Calculated volume per atom and density of crystals that contain zirconium

The following table holds calculated values of the volume per atom and density for 8 crystals that contain zirconium. The calculations were done with PBE+U in SIESTA. The mean atomic mass is not a result of the calculations but follows directly from the formula.

| crystal | structure | volume per atom (Å³) | density (g/cm³) | mean atomic mass (u) |
|---|---|---|---|---|
| ZrSi3O8 | P3m1 | 20.448 | 2.054 | 25 |
| ZrZnF6 | Fm-3m | 16.659 | 3.372 | 34 |
| Ba2ZrTiO6 | P4/mmm | 14.252 | 5.939 | 51 |
| ZrTi3O8 | Cmmm | 11.463 | 4.380 | 30 |
| SrCaZr2O6 | P4/mmm | 14.308 | 4.713 | 41 |
| ZrSiO4 | Cmmm | 10.600 | 4.786 | 31 |
| ZrNiF6 | Fm-3m | 16.694 | 3.281 | 33 |
| ZrHfO4 | Cmmm | 12.956 | 7.128 | 56 |

A tendency can be seen for the volume per atom to be smaller where the density is higher. This does not hold for Ba2ZrTiO6 and ZrTi3O8. The density of Ba2ZrTiO6 is higher (5.939 g/cm³ against 4.380 g/cm³), but its volume per atom is larger, at 14.252 Å³ against 11.463 Å³. That Ba2ZrTiO6 is denser than ZrTi3O8, despite its larger volume per atom, follows from its heavier atoms: 51 u on average, compared with 30 u. Density equals mean atomic mass divided by volume per atom, and the difference in mass is the larger effect here. The volume per atom ranges from 10.600 Å³ for ZrSiO4 to 20.448 Å³ for ZrSi3O8.